Below are change in volume per atom, maximum gap near the Fermi level and distance to the site's neighbours of 9 point defects in crystals that contain gallium. The values come from r2SCAN calculations run in GPAW 26.7.0.

```
crystal    crystal structure                                           defect  change in volume (%)  max. gap near the Fermi level (eV)  mean distance to neighbours (Å)
Al2Ga3As5                R3m                       Ge-doped, cell of 30 atoms                   1.0                               0.748                            2.507
Ga2SbAs                 Pmm2  25% Ge, −0.8% biaxial strain in the (100) plane                  -1.5                               0.328                            2.451
AlGa2As3              P6_3mc                       In-doped, cell of 36 atoms                   1.2                               1.142                            2.601
Ga3AlAs4                  Cm                                           25% Se                   2.9                               0.528                            2.536
AlGa2Sb3                  Cm                                         16.7% Te                   2.4                               0.576                            2.760
Ga2InAs3                Pmm2                                          16.7% C                  -9.2                               0.243                            2.099
Ga2CdSe4                 I-4                       Hg-doped, cell of 35 atoms                   0.4                               1.789                            2.660
Al3Ga4As7                 Cm                       Ge-doped, cell of 28 atoms                   1.0                               0.984                            2.522
Al5GaN6                 P3m1                                           20% Si                   0.1                               3.233                            1.857
```

Of all entries, AlGa2Sb3 with 16.7% Te shows the largest distance to the site's neighbours (2.760 Å) and Al5GaN6 with 20% Si the smallest (1.857 Å). As a rule, the change in volume per atom is larger in crystals whose distance to the site's neighbours is larger. Compare Hg-doped Ga2CdSe4 and Ga3AlAs4 with 25% Se: distance to the site's neighbours is 2.660 Å and 2.536 Å, change in volume per atom is 0.4 % and 2.9 %. So Hg-doped Ga2CdSe4 has the larger distance to the site's neighbours but the smaller change in volume per atom.